**Table of Poisson's ratio and Young's modulus for crystals that contain calcium**

Below are the Poisson's ratio and Young's modulus of 9 crystals that contain calcium. All values were calculated with PBEsol in VASP.

| crystal | structure | Poisson's ratio | Young's modulus (GPa) |
|---|---|---|---|
| CaMoO4 | I4_1/amd | 0.3415 | 74.03 |
| SrCaCu4Si4 | Cmmm | 0.2423 | 152.71 |
| SrCaO2 | P-3m1 | 0.2330 | 164.99 |
| Ca2Mg4Te3S3 | C2/m | 0.2427 | 66.75 |
| CaPd2 | cubic Laves | 0.3217 | 116.93 |
| SrCaRu4P4 | Cmmm | 0.1825 | 177.29 |
| Sr2CaBi2 | P-3m1 | 0.3128 | 34.16 |
| CaPb3 | Cu3Au type | 0.3111 | 49.51 |
| CaZn5 | P6/mmm | 0.2356 | 115.78 |

The lowest Poisson's ratio in the table belonged to SrCaRu4P4 (0.1825), the highest to CaMoO4 (0.3415). Where the Poisson's ratio was higher, the Young's modulus was usually lower. One exception was CaPd2: its Poisson's ratio was higher than that of Ca2Mg4Te3S3 (0.3217 against 0.2427), yet its Young's modulus was higher (116.93 GPa against 66.75 GPa). With almost equal Poisson's ratio (0.2423 for SrCaCu4Si4, 0.2427 for Ca2Mg4Te3S3), the two differed clearly in Young's modulus, at 152.71 GPa and 66.75 GPa. For the crystals that contain strontium, 4 in all, the mean Poisson's ratio came to 0.2427. The others averaged 0.2905.